The table lists the c-axis product of resistivity and mean free path, c-axis Drude plasma energy and formation energy of 8 crystals of space group P4/mmm that contain rhodium, calculated with PBEsol in VASP.

| crystal | c-axis product of resistivity and mean free path (×10⁻¹⁶ Ω m²) | c-axis Drude plasma energy (eV) | formation energy (eV/atom) |
|---|---|---|---|
| Al3Rh2Ru | 19.07 | 4.6 | -0.971 |
| NbRh | 5.53 | 7.8 | -0.430 |
| NbAlRh2 | 8.33 | 6.6 | -0.790 |
| PtRh | 3.14 | 9.4 | -0.017 |
| Al3RhIr2 | 25.65 | 4.2 | -0.997 |
| NbCo2Rh | 8.60 | 5.0 | -0.306 |
| Rh2WMo | 8.80 | 6.7 | -0.196 |
| Ti2PtRh | 6.39 | 5.5 | -0.783 |

The lowest formation energy in the table is that of Al3RhIr2 (-0.997 eV/atom), and the highest formation energy is that of PtRh (-0.017 eV/atom). For the majority of entries, a higher c-axis Drude plasma energy is accompanied by a higher formation energy. Comparing NbAlRh2 with NbCo2Rh gives a counterexample. The c-axis Drude plasma energy of NbAlRh2 (6.6 eV) exceeds that of NbCo2Rh (5.0 eV), while the formation energy of NbAlRh2 (-0.790 eV/atom) is lower than that of NbCo2Rh (-0.306 eV/atom). NbAlRh2 (6.6 eV) and Rh2WMo (6.7 eV) are nearly matched in c-axis Drude plasma energy. Their formation energy, by contrast, is -0.790 eV/atom and -0.196 eV/atom, respectively.